Calculations with rev-vdW-DF2 in CP2K were carried out for 6 elemental crystals, and the resulting Poisson's ratio, Fermi velocity, longitudinal speed of sound and density of states near the Fermi level are collected below.

| crystal | structure | Poisson's ratio | mean Fermi velocity (×10⁵ m/s) | longitudinal speed of sound (km/s) | DOS within 0.2 eV of the Fermi level (states/eV per atom) |
|---|---|---|---|---|---|
| Mo | bcc | 0.3056 | 8.0 | 6.486 | 0.6 |
| Ti | P6/mmm | 0.2848 | 2.3 | 6.455 | 1.0 |
| Ti | hcp | 0.3488 | 2.7 | 6.053 | 1.1 |
| Pt | fcc | 0.3904 | 4.2 | 4.070 | 1.8 |
| Tc | fcc | 0.2988 | 6.9 | 6.654 | 1.1 |
| Au | fcc | 0.4338 | 13.2 | 3.181 | 0.3 |

The Poisson's ratio is highest for Au, with 0.4338, and lowest for Ti (P6/mmm), with 0.2848. A higher Poisson's ratio mostly goes with a lower longitudinal speed of sound. One departure from this is found for Mo compared with Ti (P6/mmm). The Poisson's ratio is higher for Mo (0.3056 against 0.2848), but the longitudinal speed of sound is higher (6.486 km/s against 6.455 km/s).